Listed here are the maximum atomic spin moment and density of states near the Fermi level of 7 films with (101) faces that contain nickel. All values were obtained from PBE calculations run in FLEUR MaX-R8.1.

```
crystal                            film  max. spin moment of an atom (μB)  DOS within 0.2 eV of the Fermi level (states/eV per atom)
MnFeNi2(101)     8 Å, Mn at the surface                             3.463                                                       0.90
Mn2Fe3Ni5(101)  10 Å, Mn at the surface                             3.457                                                       0.75
Al2Fe3Ni5(101)  10 Å, Al at the surface                             2.630                                                       0.67
FeNi2Ru(101)     8 Å, Ru at the surface                             2.719                                                       1.15
Fe3Ni5Ru2(101)  10 Å, Ru at the surface                             2.744                                                       1.06
FeNi(101)        8 Å, Fe at the surface                             2.842                                                       0.91
FeNi2Pt(101)     8 Å, Pt at the surface                             2.867                                                       0.94
```

In terms of maximum atomic spin moment, MnFeNi2(101) comes out on top with 3.463 μB, and Al2Fe3Ni5(101) at the bottom with 2.630 μB. No clear relation between maximum atomic spin moment and density of states near the Fermi level is seen in this table.